### Calculated density, lattice parameter a and maximum zone-centre phonon frequency without LO shift of crystals of space group Fd-3m that contain tellurium

For 6 crystals of space group Fd-3m that contain tellurium, the table gives density, lattice parameter a and maximum zone-centre phonon frequency without LO shift as calculated with PBEsol in the unnamed plane-wave code.

| crystal | density (g/cm³) | a (Å) | max. phonon at Γ, no LO shift (cm⁻¹) |
|---|---|---|---|
| TiTe2 | 6.393 | 10.80 | 255 |
| HfTe2 | 8.113 | 11.24 | 170 |
| SnTe2 | 6.806 | 11.34 | 137 |
| Al3Te4 | 5.094 | 11.55 | 311 |
| Ga3Te4 | 6.065 | 11.64 | 182 |
| In3Te4 | 6.036 | 12.34 | 148 |

Crystals with a higher density mostly have a smaller lattice parameter a. HfTe2 and TiTe2 run against this: HfTe2 has the higher density (8.113 g/cm³ against 6.393 g/cm³), yet its lattice parameter a is larger (11.24 Å against 10.80 Å).

In the series Al3Te4 5.094 g/cm³, Ga3Te4 6.065 g/cm³, In3Te4 6.036 g/cm³, one element moves down its group, but the density does not change in one direction throughout. The highest density in the table belongs to HfTe2, 8.113 g/cm³, the lowest to Al3Te4, 5.094 g/cm³.